**Crystals that contain sodium: calculated formation energy, density, minimum direct gap and volume per atom**

The table lists the formation energy, density, minimum direct gap and volume per atom of 12 crystals that contain sodium. All values were calculated with PBEsol in Quantum ESPRESSO.

```
crystal     structure  formation energy (eV/atom)  density (g/cm³)  minimum direct gap (eV)  volume per atom (Å³)
Na2WSnO6          R-3                       −2.00             6.30                     3.08                 11.72
NaAuCl4        P2_1/c                       −0.87             3.95                     1.37                 25.32
K3NaS2O8        P-3m1                       −1.96             2.73                     5.60                 14.43
Na4H3F          Pm-3m                       −0.84             1.77                     4.57                 13.36
Na5Br2Cl3        C2/m                       −1.77             2.67                     4.46                 23.72
NaCuO          I4/mmm                       −0.98             3.79                     1.43                 14.96
NaAuH2S2           Pm                       −0.33             4.74                     1.04                 16.72
RbNaH2O2           Pm                       −1.30             2.50                     2.57                 15.74
Na2MgZnAs2      P-4m2                       −0.52             3.74                     0.52                 21.12
NaLiIn2Se4        I-4                       −0.79             4.24                     1.52                 28.17
NaHfCuN2        P-4m2                       −0.66             6.36                     0.82                 15.30
Na2BH4ClO4     P4/nmm                       −1.65             2.13                     4.62                 10.43
```

Across the table, the formation energy is highest for NaAuH2S2 and lowest for Na2WSnO6. The two values are −0.33 eV/atom and −2.00 eV/atom. Crystals with a larger minimum direct gap tend to have a lower formation energy. One exception concerns Na4H3F and RbNaH2O2. Of the two, Na4H3F has the larger minimum direct gap, at 4.57 eV compared with 2.57 eV. Its formation energy of −0.84 eV/atom is nevertheless higher than the −1.30 eV/atom found for RbNaH2O2. The comparison of Na2BH4ClO4 with Na2WSnO6 gives a further counterexample. Although Na2BH4ClO4 has a larger minimum direct gap than Na2WSnO6 (4.62 eV against 3.08 eV), its formation energy is higher (−1.65 eV/atom against −2.00 eV/atom). The minimum direct gap is almost identical for Na4H3F (4.57 eV) and Na2BH4ClO4 (4.62 eV). The formation energy, by contrast, is −0.84 eV/atom for Na4H3F and −1.65 eV/atom for Na2BH4ClO4.